Band gap and effective hole mass for a set of crystals that contain zinc

Calculations with PBEsol in GPAW gave the band gap and effective hole mass of 14 crystals that contain zinc, which are listed here. All structures were relaxed with PBE before these calculations. The mean atomic mass in the table is taken from the chemical formula, not from the calculations.

| crystal | structure | band gap (eV) | hole mass (mₑ) | mean atomic mass (u) |
|---|---|---|---|---|
| MgZnCd2Te4 | Aem2 | 1.0 | 0.21 | 103 |
| MgZnCd8Se10 | Pm | 0.5 | 0.17 | 89 |
| ZnCd2TeSeS | Pmm2 | 0.4 | 0.14 | 88 |
| MgZn2CdTe2Se2 | Cmm2 | 0.8 | 0.21 | 85 |
| Mg4Zn4Te5Se3 | Pm | 1.1 | 0.35 | 77 |
| MgZn2CdSe4 | P-42m | 1.1 | 0.26 | 73 |
| Zn4TeSe2S | Aem2 | 1.0 | 0.24 | 72 |
| Mg2ZnTe2S | P3m1 | 0.5 | 0.34 | 67 |
| Zn2Cd2SeS3 | Pm | 0.7 | 0.30 | 66 |
| Mg4Zn4TeSe7 | Pm | 0.9 | 0.45 | 65 |
| Mg5ZnSe6 | Cmmm | 0.6 | 0.49 | 55 |
| CaZnCd2O4 | Cm | 0.6 | 0.49 | 49 |
| Mg2ZnCdS4 | I-42m | 2.1 | 0.48 | 44 |
| ZnSiN2 | Pna2_1 | 3.2 | 1.16 | 30 |

At 1.16 mₑ, the effective hole mass of ZnSiN2 is the largest in the set. That of ZnCd2TeSeS, 0.14 mₑ, is the smallest. As a rule, though with exceptions, the crystals with a larger effective hole mass have a lower mean atomic mass. The tendency does not hold for MgZnCd2Te4 and ZnCd2TeSeS. The effective hole mass of MgZnCd2Te4 is larger, 0.21 mₑ against 0.14 mₑ, but its mean atomic mass, 103 u, is higher than that of ZnCd2TeSeS, 88 u. Averaged over the 9 crystals that contain selenium, the effective hole mass is 0.29 mₑ, against 0.54 mₑ for the rest.